## Exercise: comparing defect formation energy and density of states near the Fermi level across platinum vacancies

For this exercise, 16 platinum vacancies were calculated with PBEsol in GPAW 26.7.0, and the table gives their defect formation energy and density of states near the Fermi level.

```
crystal      crystal structure                                      defect  defect formation energy (eV)  DOS within 0.4 eV of the Fermi level (states/eV per atom)
In2Pt             antifluorite                Pt vacancy, cell of 23 atoms                           0.5                                                       0.44
CuPt                      R-3m                Pt vacancy, cell of 31 atoms                           1.7                                                       0.55
Pt2MoSi3                Pmc2_1  Pt vacancy (5-fold site), cell of 23 atoms                           2.5                                                       0.21
PtSi                      Pnma                Pt vacancy, cell of 31 atoms                           1.8                                                       0.25
Mg2AgPt                 P4/mmm                Pt vacancy, cell of 31 atoms                           1.7                                                       0.33
LaYPt4Si4                 Cmmm  Pt vacancy (site 1 of 2), cell of 29 atoms                           3.1                                                       0.41
ZrPtSi2                 Pmn2_1                Pt vacancy, cell of 31 atoms                           2.2                                                       0.36
PtSe2                CdI2 type                Pt vacancy, cell of 26 atoms                           2.1                                                       0.30
PtBi2                     Pa-3                Pt vacancy, cell of 23 atoms                           0.9                                                       0.48
FeCo6Pt                 P4/mmm                Pt vacancy, cell of 31 atoms                           2.3                                                       1.20
Pt10Si2SnPb               Pmmm  Pt vacancy (site 4 of 4), cell of 27 atoms                           1.2                                                       0.24
Al2Pt             antifluorite                Pt vacancy, cell of 47 atoms                           0.9                                                       0.37
Fe3Pt               Cu3Au type                Pt vacancy, cell of 31 atoms                           2.7                                                       1.19
AlCuPt2                 P4/mmm                Pt vacancy, cell of 31 atoms                           2.1                                                       0.23
BaPtAs                   P2_13                Pt vacancy, cell of 23 atoms                           1.4                                                       0.45
SrPt2              cubic Laves                Pt vacancy, cell of 23 atoms                           2.2                                                       0.54
```

If we sort the crystals by density of states near the Fermi level, the defect formation energy goes up and down without a clear pattern. The density of states near the Fermi level ranges from 0.21 states/eV per atom for the Pt vacancy in Pt2MoSi3 up to 1.20 states/eV per atom for the Pt vacancy in FeCo6Pt. Each defect is neutral, and its energy is taken relative to the pure elements with which atoms are exchanged.